Properties of crystals that contain silicon: mean nearest-neighbour distance and formation energy

Calculations with PBE in GPAW supplied the mean nearest-neighbour distance and formation energy shown below for 8 crystals that contain silicon.

```
crystal      structure  mean nearest-neighbour distance (Å)  formation energy (eV/atom)
SiPbO3             R32                               1.9667                       -1.54
Pt2SiGe         P2_1/m                               2.4632                       -0.56
NbVW2Si4Ge4       Pmmm                               2.6517                       -0.22
Si11Ge            Pmm2                               2.3736                        0.01
Si2Ge             P3m1                               2.3970                        0.03
Si11Sn              C2                               2.3855                        0.04
SiGe2Sn             Cm                               2.4922                        0.08
FeSi         rock salt                               2.3670                        0.27
```

No consistent connection between the formation energy and the mean nearest-neighbour distance can be seen among these crystals.